Formation energy and lattice parameter a for a set of crystals of space group Fm-3m

The table lists the formation energy and lattice parameter a of 7 crystals of space group Fm-3m, calculated with r2SCAN-L in VASP. The mean atomic mass is not a calculated result but follows from the formula.

| crystal | formation energy (eV/atom) | a (Å) | mean atomic mass (u) |
|---|---|---|---|
| CaMg3 | −0.0525 | 7.3771 | 28.25 |
| CaZrF6 | −3.9465 | 8.5218 | 30.66 |
| CaSiF6 | −3.5476 | 7.8645 | 22.77 |
| LaMg3 | −0.1515 | 7.4396 | 52.96 |
| Ti6AlSnC2 | −0.6372 | 8.3989 | 45.69 |
| CaTiF6 | −3.7560 | 8.2407 | 25.24 |
| CaHfF6 | −4.0107 | 8.4765 | 41.57 |

Crystals with a larger lattice parameter a tend to have a lower formation energy. CaZrF6 and CaHfF6 run against this tendency: CaZrF6 has the larger lattice parameter a (8.5218 Å against 8.4765 Å), yet its formation energy is higher (−3.9465 eV/atom against −4.0107 eV/atom). Crystals that contain fluorine, 4 in number, average a lattice parameter a of 8.2759 Å. The rest average 7.7385 Å.